### Defect formation energy and maximum shift of a host atom of tin interstitials: calculated values

The table lists the defect formation energy and maximum shift of a host atom of 7 tin interstitials, calculated with PET-OMat-S in UPET 0.3.1.

| crystal | crystal structure | defect | defect formation energy (eV) | max. shift of a host atom (Å) |
|---|---|---|---|---|
| AgSn2 | fluorite | Sn interstitial, cell of 25 atoms | 0.70 | 3.5 |
| Si3GeSnC3 | P3m1 | Sn interstitial, cell of 33 atoms | 4.05 | 3.4 |
| Sc2Au2GeSn | P-4m2 | Sn interstitial, cell of 25 atoms | 1.87 | 2.7 |
| SnGeSiC | P3m1 | Sn interstitial, cell of 37 atoms | 4.40 | 1.9 |
| Ca6GeSnO2 | Fm-3m | Sn interstitial, cell of 31 atoms | 2.18 | 1.8 |
| K5SnAs3 | P2_1/c | Sn interstitial, cell of 37 atoms | 1.16 | 1.8 |
| SiGe3Sn2 | P3m1 | Sn interstitial, cell of 25 atoms | 2.31 | 1.6 |

No clear relation between the maximum shift of a host atom and the defect formation energy is apparent in these data. Of all entries, the Sn interstitial in SnGeSiC has the highest defect formation energy (4.40 eV). The lowest belongs to the Sn interstitial in AgSn2 (0.70 eV). Averaged over the 3 crystals that contain silicon, the defect formation energy is 3.59 eV. Over the remaining crystals it is 1.48 eV. The defects are neutral. Their energies are for atoms exchanged with the pure elements.